Change in volume per atom, substitution energy and distance to the site's neighbours for point defects in crystals that contain sulfur

This table holds calculated change in volume per atom, substitution energy and distance to the site's neighbours for 10 point defects in crystals that contain sulfur. The method was PBE+D3(BJ), and the program was VASP.

```
crystal      crystal structure                                                               defect  change in volume (%)  substitution energy (eV)  mean distance to neighbours (Å)
Hf3Ta2Se4S6               P3m1                                           Bi-doped, cell of 45 atoms                   0.4                     2.464                             3.05
Al4Se3S                   P3m1                                           As-doped, cell of 32 atoms                   0.0                     2.207                             2.42
ZrSnSe3S                    Cm                                           Ta-doped, cell of 36 atoms                  -1.2                     1.821                             2.56
WSeS                     P-3m1  N-doped, +1.5% biaxial strain in the (0001) plane, cell of 24 atoms                  -0.4                     1.751                             2.02
Pd3P2S8                  P-3m1                                           Sb-doped, cell of 26 atoms                   2.8                     1.221                             2.41
PtSeS                     P3m1                                            I-doped, cell of 27 atoms                   6.2                     0.997                             2.69
TiSnSeS3                  P3m1                                           Ta-doped, cell of 24 atoms                   0.2                     0.817                             2.53
WMoSe2S2                 P-6m2                                           Sc-doped, cell of 24 atoms                   1.9                     0.081                             2.50
NbWSe3S                   P3m1                                            V-doped, cell of 24 atoms                  -0.4                    -0.190                             2.50
TiSnSe2S2                 P2/m                                           Nb-doped, cell of 24 atoms                  -2.1                    -1.857                             2.50
```

The substitution energy is highest for Bi-doped Hf3Ta2Se4S6 and lowest for Nb-doped TiSnSe2S2. The two values are 2.464 eV and -1.857 eV. Plotted against the change in volume per atom, the substitution energy shows no clear pattern. Defect energies here are for neutral defects. Atoms are exchanged with the pure elements.